# Computed densities of states near the Fermi level for crystals that contain platinum

We calculated the densities of states near the Fermi level of 10 crystals that contain platinum with SCAN, running the calculations in VASP. The table gathers the results. The structures used here were relaxed beforehand with r2SCAN, another method. The mean atomic mass was not calculated in the usual sense. You can get it from the formula alone.

```
crystal       structure  mean atomic mass (u)  DOS within 0.2 eV of the Fermi level (states/eV per atom)
BaPt5            P6/mmm                 185.5                                                      0.510
Pt4GePb           P-6m2                 176.7                                                      0.575
Pt3Mo2            P-3m1                 155.4                                                      1.108
NiPtW2             Pmm2                 155.4                                                      0.649
Al3Pt5             Cmmm                 132.0                                                      0.302
Pd3Pt2Ge2Sn3       P3m1                 121.1                                                      0.450
CoPt2RuSi4           Pm                  82.8                                                      0.172
NiPtSi2          Pmn2_1                  77.5                                                      0.251
NiPtSi2          Pmc2_1                  77.5                                                      0.240
Al3NiPtMo          Amm2                  71.8                                                      0.502
```

As a rough rule, crystals with a higher density of states near the Fermi level also tend to have a higher mean atomic mass. Not every pair follows this rule. Al3NiPtMo has a higher density of states near the Fermi level than CoPt2RuSi4 (0.502 states/eV per atom against 0.172 states/eV per atom), yet its mean atomic mass is lower: 71.8 u against 82.8 u. Scanning the density of states near the Fermi level column, you will find the largest value for Pt3Mo2, at 1.108 states/eV per atom, and the smallest for CoPt2RuSi4, at 0.172 states/eV per atom.